## Densities of states near the Fermi level: results for crystals that contain lead

For 11 crystals that contain lead, we calculated densities of states near the Fermi level with r2SCAN in GPAW. The results are in the table. Geometries were taken from an earlier relaxation with PBEsol. The column with mean atomic mass needs no calculation. The formula fixes it.

| crystal | DOS within 0.2 eV of the Fermi level (states/eV per atom) | mean atomic mass (u) |
|---|---|---|
| GaAu4Pb (R3) | 0.35 | 177.47 |
| Ge3Pb (P6_3mc) | 0.14 | 106.27 |
| PbTe (WC type) | 0.26 | 167.40 |
| AlGePbH (P3m1) | 0.09 | 76.95 |
| GeSnPb2 (P3m1) | 0.56 | 151.44 |
| HgPbBi2 (P3m1) | 0.29 | 206.44 |
| Si5Pb3 (P3m1) | 0.23 | 95.25 |
| ZnPbTe2 (R-3m) | 0.13 | 131.94 |
| WPb2 (P6_222) | 0.50 | 199.41 |
| GePbB2C (Ima2) | 0.15 | 62.69 |
| Ge7Pb (P3m1) | 0.11 | 89.45 |

Of all crystals here, GeSnPb2 has the highest density of states near the Fermi level (0.56 states/eV per atom) and AlGePbH the lowest density of states near the Fermi level (0.09 states/eV per atom). Where the mean atomic mass is higher, the density of states near the Fermi level is usually higher too. Compare HgPbBi2 and GeSnPb2. HgPbBi2 has a higher mean atomic mass (206.44 u, against 151.44 u for GeSnPb2), but a lower density of states near the Fermi level (0.29 states/eV per atom, against 0.56 states/eV per atom).